The following table gives 12 point defects in crystals that contain thallium together with their change in volume per atom, distance to the site's neighbours and maximum gap near the Fermi level, as obtained from PBEsol calculations run in VASP 6.6.1.

```json
[
  {"crystal": "ScTlS2", "crystal structure": "P6_3/mmc", "defect": "As-doped, cell of 32 atoms", "change in volume (%)": 0.30, "mean distance to neighbours (Å)": 2.723, "max. gap near the Fermi level (eV)": 0.69},
  {"crystal": "NaTlF2", "crystal structure": "R-3m", "defect": "Zn-doped, cell of 28 atoms", "change in volume (%)": -1.94, "mean distance to neighbours (Å)": 2.058, "max. gap near the Fermi level (eV)": 2.06},
  {"crystal": "NbTl3Se2S2", "crystal structure": "Fmm2", "defect": "12.5% P, −2.4% biaxial strain in the (001) plane", "change in volume (%)": -1.09, "mean distance to neighbours (Å)": 2.381, "max. gap near the Fermi level (eV)": 1.14},
  {"crystal": "InTlSe2", "crystal structure": "I4/mcm", "defect": "12.5% Zn", "change in volume (%)": 0.71, "mean distance to neighbours (Å)": 3.360, "max. gap near the Fermi level (eV)": 0.85},
  {"crystal": "TlCl", "crystal structure": "Cmcm", "defect": "8.33% Pb, −0.5% biaxial strain in the (100) plane", "change in volume (%)": -0.07, "mean distance to neighbours (Å)": 3.188, "max. gap near the Fermi level (eV)": 2.02},
  {"crystal": "ScTlMo2O8", "crystal structure": "P-3m1", "defect": "12.5% P", "change in volume (%)": 4.77, "mean distance to neighbours (Å)": 2.312, "max. gap near the Fermi level (eV)": 0.73},
  {"crystal": "VTl3Se4", "crystal structure": "I-43m", "defect": "I-doped, cell of 32 atoms", "change in volume (%)": 1.84, "mean distance to neighbours (Å)": 2.575, "max. gap near the Fermi level (eV)": 1.29},
  {"crystal": "TlBiSe2", "crystal structure": "R-3m", "defect": "Mg-doped, cell of 28 atoms", "change in volume (%)": -3.11, "mean distance to neighbours (Å)": 2.809, "max. gap near the Fermi level (eV)": 0.29},
  {"crystal": "TlPbI3", "crystal structure": "Cmcm", "defect": "Ga-doped, cell of 30 atoms", "change in volume (%)": -2.29, "mean distance to neighbours (Å)": 2.985, "max. gap near the Fermi level (eV)": 1.16},
  {"crystal": "NaCa2TlI6", "crystal structure": "Amm2", "defect": "Cl-doped, cell of 30 atoms", "change in volume (%)": -1.61, "mean distance to neighbours (Å)": 3.016, "max. gap near the Fermi level (eV)": 3.19},
  {"crystal": "TlBiTeSe", "crystal structure": "R3m", "defect": "Sb-doped, cell of 28 atoms", "change in volume (%)": -1.85, "mean distance to neighbours (Å)": 3.168, "max. gap near the Fermi level (eV)": 0.30},
  {"crystal": "YTlS2", "crystal structure": "R-3m", "defect": "25% Sn", "change in volume (%)": -0.25, "mean distance to neighbours (Å)": 2.699, "max. gap near the Fermi level (eV)": 0.51}
]
```

In this table the maximum gap near the Fermi level and the distance to the site's neighbours show no clear relation to each other. The maximum gap near the Fermi level is largest for Cl-doped NaCa2TlI6 (3.19 eV) and smallest for Mg-doped TlBiSe2 (0.29 eV). In maximum gap near the Fermi level, NbTl3Se2S2 with 12.5% P and Ga-doped TlPbI3 hardly differ (1.14 eV and 1.16 eV). In distance to the site's neighbours, on the other hand, they are clearly different (2.381 Å and 2.985 Å).